This table holds calculated values of density and volume per atom for 9 crystals that contain thallium. The calculations used PET-MAD-S 1.6 and were run in UPET. No calculation was needed for the mean atomic mass, which follows from the formula.

```json
[
  {"crystal": "Mg2AlTlI8", "structure": "Cmmm", "mean atomic mass (u)": 108, "density (g/cm³)": 4.695, "volume per atom (Å³)": 38.17},
  {"crystal": "AlTlCu2SeS3", "structure": "P1", "mean atomic mass (u)": 67, "density (g/cm³)": 5.265, "volume per atom (Å³)": 21.04},
  {"crystal": "TiZnTl2S4", "structure": "C2/m", "mean atomic mass (u)": 81, "density (g/cm³)": 6.118, "volume per atom (Å³)": 22.06},
  {"crystal": "Tl3SbS3", "structure": "R3m", "mean atomic mass (u)": 119, "density (g/cm³)": 6.786, "volume per atom (Å³)": 29.05},
  {"crystal": "TlI", "structure": "Cmcm", "mean atomic mass (u)": 166, "density (g/cm³)": 6.859, "volume per atom (Å³)": 40.10},
  {"crystal": "InTlSe2", "structure": "I4/mcm", "mean atomic mass (u)": 119, "density (g/cm³)": 6.859, "volume per atom (Å³)": 28.88},
  {"crystal": "YTlGe2N4", "structure": "I-4", "mean atomic mass (u)": 62, "density (g/cm³)": 7.200, "volume per atom (Å³)": 14.26},
  {"crystal": "TlBiS2", "structure": "R-3m", "mean atomic mass (u)": 119, "density (g/cm³)": 7.244, "volume per atom (Å³)": 27.36},
  {"crystal": "ZnGaTlO4", "structure": "R3m", "mean atomic mass (u)": 58, "density (g/cm³)": 7.832, "volume per atom (Å³)": 12.22}
]
```

TlI reaches the largest volume per atom in the table (40.10 Å³), while ZnGaTlO4 has the smallest (12.22 Å³). The volume per atom and the mean atomic mass tend to move together. Where the volume per atom is larger, the mean atomic mass is mostly higher too. Compare Mg2AlTlI8 and InTlSe2: the volume per atom is 38.17 Å³ for Mg2AlTlI8 and 28.88 Å³ for InTlSe2, while the mean atomic mass is 108 u and 119 u. Against the tendency, the mean atomic mass of Mg2AlTlI8 is lower.